### Calculated mean nearest-neighbour distance and surface energy for films that contain calcium

For 11 films that contain calcium, the mean nearest-neighbour distance and surface energy were computed at the PET-OMat-S level with UPET. The table gives the results.

```json
[
  {"crystal": "CaLa5(010)", "crystal structure": "C2/m", "film": "7.5 Å", "mean nearest-neighbour distance (Å)": 3.5194, "surface energy (J/m²)": 0.705},
  {"crystal": "CaBi2(001)", "crystal structure": "Cmcm", "film": "9.0 Å", "mean nearest-neighbour distance (Å)": 3.1526, "surface energy (J/m²)": 0.434},
  {"crystal": "CaSb2(010)", "crystal structure": "P2_1/m", "film": "6.4 Å", "mean nearest-neighbour distance (Å)": 3.0764, "surface energy (J/m²)": 0.608},
  {"crystal": "Ca2GaAg(010)", "crystal structure": "Amm2", "film": "8.2 Å", "mean nearest-neighbour distance (Å)": 2.9404, "surface energy (J/m²)": 0.579},
  {"crystal": "Ca2GeSn(010)", "crystal structure": "Amm2", "film": "4.7 Å", "mean nearest-neighbour distance (Å)": 2.8306, "surface energy (J/m²)": 0.703},
  {"crystal": "Ca2Cu(010)", "crystal structure": "Pnma", "film": "6.2 Å", "mean nearest-neighbour distance (Å)": 2.7883, "surface energy (J/m²)": 0.596},
  {"crystal": "Ca3Se2S(11-20)", "crystal structure": "P-6m2", "film": "6.1 Å", "mean nearest-neighbour distance (Å)": 2.7710, "surface energy (J/m²)": 0.734},
  {"crystal": "CaSi(100)", "crystal structure": "Cmcm", "film": "6.7 Å", "mean nearest-neighbour distance (Å)": 2.7335, "surface energy (J/m²)": 0.907},
  {"crystal": "Sr2Ca2Bi2O(100)", "crystal structure": "Imm2", "film": "4.8 Å", "mean nearest-neighbour distance (Å)": 2.7128, "surface energy (J/m²)": 0.478},
  {"crystal": "Ca3BN3(110)", "crystal structure": "P4/mmm", "film": "12.6 Å", "mean nearest-neighbour distance (Å)": 1.8954, "surface energy (J/m²)": 0.571},
  {"crystal": "CaB6(110)", "crystal structure": "Pm-3m", "film": "5.9 Å", "mean nearest-neighbour distance (Å)": 1.8644, "surface energy (J/m²)": 2.723}
]
```

- Across the table, the surface energy and the mean nearest-neighbour distance vary without a clear connection.
- A similar surface energy does not guarantee a similar mean nearest-neighbour distance. Ca2GaAg(010) and Ca3BN3(110) have surface energies of 0.579 J/m² and 0.571 J/m² but mean nearest-neighbour distances of 2.9404 Å and 1.8954 Å.
- Of all entries, CaB6(110) has the highest surface energy, 2.723 J/m², and CaBi2(001) the lowest, 0.434 J/m².